Runs in SevenNet with SevenNet-l3i5+D3(BJ) gave the volume per atom and formation energy of the 9 crystals of space group I4/mmm listed in the table. The mean atomic mass was added from the formula and did not come from the calculations.

```
crystal,volume per atom (Å³),formation energy (eV/atom),mean atomic mass (u)
Cs2SnI4Br2,41.05,-1.324,116.9
Sr4Bi2O,31.10,-1.542,112.1
Sr4Sb2O,29.84,-1.645,87.1
Ba2HfO4,16.80,-3.257,73.9
Sr4As2O,27.04,-1.682,73.8
Sr4P2O,25.92,-1.615,61.2
Sc2InN3,11.73,-1.342,41.1
Nb2O5,19.50,-2.339,38.0
Sc2GaN3,10.79,-1.459,33.6
```

The largest volume per atom in the table was found for Cs2SnI4Br2, at 41.05 Å³. The smallest volume per atom was that of Sc2GaN3, at 10.79 Å³. A larger volume per atom tended to go with a higher mean atomic mass in this table. One case ran the other way: Sr4P2O, with the larger volume per atom (25.92 Å³ against 16.80 Å³ for Ba2HfO4), had a mean atomic mass of 61.2 u, lower than the 73.9 u of Ba2HfO4. Mean volume per atom: 28.48 Å³ for the 4 crystals that contain strontium, 19.97 Å³ for the others.